# Volume per atom and Poisson's ratio of crystals that contain barium

Here 7 crystals that contain barium appear with their volume per atom and Poisson's ratio, each computed with MACE-MPA-0 using MACE.

```
crystal,structure,volume per atom (Å³),Poisson's ratio
Ba2SrO3,Cmcm,20.34,0.302
BaHfSe2,R3m,34.77,0.462
BaGeSO2,P4/mmm,16.91,0.264
BaZrAl4Si2Ge2,P2/m,21.44,0.305
Ba2TaFeO6,P4/mmm,13.94,0.260
BaInAuAs2,P3m1,28.51,0.307
Ba4Hf3NbO12,Im-3m,14.76,0.259
```

BaHfSe2 has the highest Poisson's ratio in the table, 0.462, and Ba4Hf3NbO12 the lowest, 0.259. In most pairs of crystals, the one with the larger volume per atom also has the higher Poisson's ratio. Compare Ba4Hf3NbO12 with Ba2TaFeO6: Ba4Hf3NbO12 has the larger volume per atom (14.76 Å³ versus 13.94 Å³) but the lower Poisson's ratio (0.259 versus 0.260). We split the table: the 4 crystals that contain oxygen average 0.271 in Poisson's ratio, the others 0.358.